The following table gives calculated values for 7 sheets that contain tantalum: the work function and layer spacing, obtained with rev-vdW-DF2 in VASP 6.6.1.

| crystal | work function (eV) | layer spacing (Å) |
|---|---|---|
| TaWS4 | 6.08 | 6.05 |
| TaNbPdS6 | 5.78 | 5.86 |
| Ta2PdS6 | 5.68 | 5.86 |
| TaMoSe2S2 | 5.65 | 6.13 |
| TaSnSe4 | 5.61 | 6.03 |
| HfTaTe4 | 4.69 | 6.74 |
| Ta2Te | 3.97 | 10.92 |

With 6.08 eV, the work function of TaWS4 is the largest in the table. The work function of Ta2Te, 3.97 eV, is the smallest. On the whole, the layer spacing and the work function move in opposite directions: where the layer spacing is larger, the work function is mostly smaller. An exception can be seen in TaWS4 and Ta2PdS6. With a layer spacing of 6.05 Å against 5.86 Å, TaWS4 has the larger layer spacing, and still its work function is larger: 6.08 eV against 5.68 eV for Ta2PdS6. Among the crystals, 4 contain sulfur. Their mean work function is 5.80 eV, while the other crystals have a mean of 4.76 eV.